For this exercise I calculated the volume per atom and density of 14 crystals with the rock-salt structure with PBEsol+D4, running VASP 6.6.1, and collected the results in the table below. Only the mean atomic mass is not a calculated result here. The formula determines it.

```
crystal  volume per atom (Å³)  density (g/cm³)  mean atomic mass (u)
PbTe                    32.60              8.5                   167
NaCl                    21.69              2.2                    29
TlS                     22.93              8.6                   118
InAs                    22.13              7.1                    95
InTe                    28.58              7.0                   121
KBr                     34.50              2.9                    60
LaTe                    32.00              6.9                   133
LiH                      7.69              0.9                     4
CdS                     19.09              6.3                    72
MgS                     17.04              2.7                    28
KF                      18.53              2.6                    29
NiO                      8.62              7.2                    37
SnSe                    25.67              6.4                    99
InP                     19.91              6.1                    73
```

The volume per atom ranges from 7.69 Å³ for LiH up to 34.50 Å³ for KBr. As a rule, where the volume per atom is larger, the mean atomic mass is higher too.

Not every pair fits. The mean atomic mass of KBr is lower than that of TlS (60 u against 118 u), although the volume per atom of KBr is larger (34.50 Å³ against 22.93 Å³). If I take only the 3 crystals that contain tellurium, the mean volume per atom is 31.06 Å³. Without them it is 19.80 Å³.